## Computed net spin moment per atom, density of states near the Fermi level and work function for films that contain tungsten

We report the calculated net spin moment per atom, density of states near the Fermi level and work function of 11 films that contain tungsten. All values come from PBEsol runs in GPAW.

```
crystal          crystal structure                     film  net moment per atom (μB)  DOS within 0.2 eV of the Fermi level (states/eV per atom)  work function (eV)
VWSi4(0001)                      –    9 Å, V at the surface                      0.15                                                      0.610                 4.2
Cr3W2B10(11-20)                  –    7 Å, W at the surface                      0.12                                                      0.679                 5.2
V2W5Si5Ge3(100)                  –    8 Å, V at the surface                      0.14                                                      0.692                 4.6
HfCo2Ni2W(100)                   –   8 Å, Co at the surface                      0.27                                                      0.851                 4.6
Mn2AlW(110)                Heusler                    6.2 Å                      0.63                                                      0.856                 4.9
FeCo2WP2(100)               Pmn2_1                    3.6 Å                      0.43                                                      1.010                 4.9
TiNi2W(110)                 P4/mmm                    5.6 Å                      0.12                                                      1.169                 4.2
CoW2(110)                        –  13 Å, Co at the surface                      0.33                                                      1.193                 4.4
Fe2Co3W(010)                     –   12 Å, W at the surface                      1.41                                                      1.199                 5.0
Fe3W(111)               Cu3Au type                    6.2 Å                      0.79                                                      1.285                 5.3
MnW(010)                      Cmm2                    4.2 Å                      0.76                                                      1.329                 4.8
```

Crystals with a higher density of states near the Fermi level tend to have a larger net spin moment per atom as well. Compared with HfCo2Ni2W(100), TiNi2W(110) has a higher density of states near the Fermi level, 1.169 states/eV per atom against 0.851 states/eV per atom, and nevertheless a smaller net spin moment per atom, 0.12 μB against 0.27 μB. The comparison of CoW2(110) with Mn2AlW(110) shows the same kind of deviation, as CoW2(110) has a higher density of states near the Fermi level, 1.193 states/eV per atom compared with 0.856 states/eV per atom, and nevertheless a smaller net spin moment per atom, 0.33 μB compared with 0.63 μB. The mean net spin moment per atom is 0.88 μB among the 3 crystals that contain iron and 0.32 μB among the others.